Results for films that contain silicon: ionisation energy and surface energy relative to the bulk and H2

The table below lists the ionisation energy and surface energy relative to the bulk and H2 of 8 films that contain silicon, calculated with PBE in GPAW 26.7.0.

| crystal | crystal structure | film | ionisation energy (eV) | surface energy against bulk and H2 (J/m²) |
|---|---|---|---|---|
| Si2Sn(110) | Imma | 5.8 Å, H-capped | 5.2 | 0.17 |
| SiGe3(11-20) | P3m1 | 8.0 Å, H-capped | 4.7 | 0.29 |
| SiSn(100) | Pmma | 6.4 Å, H-capped | 4.1 | 0.24 |
| SiGe(100) | Pmna | 6.0 Å, H-capped | 4.8 | 0.23 |
| Si3Sn(11-20) | R3m | 6.1 Å, H-capped | 4.8 | 0.11 |
| SiC(11-20) | wurtzite | 4.6 Å, H-capped | 5.5 | −0.04 |
| Si4GeSn(010) | Imm2 | 4.0 Å, H-capped | 4.8 | 0.19 |
| Si2GeSn(11-20) | P3m1 | 4.1 Å, H-capped | 5.5 | 0.21 |

On the whole, the surface energy relative to the bulk and H2 tended to be lower where the ionisation energy was higher. The trend did not hold for Si2GeSn(11-20) and Si3Sn(11-20): Si2GeSn(11-20) had the higher ionisation energy (5.5 eV, against 4.8 eV for Si3Sn(11-20)), but its surface energy relative to the bulk and H2, 0.21 J/m², was higher than that of Si3Sn(11-20), 0.11 J/m².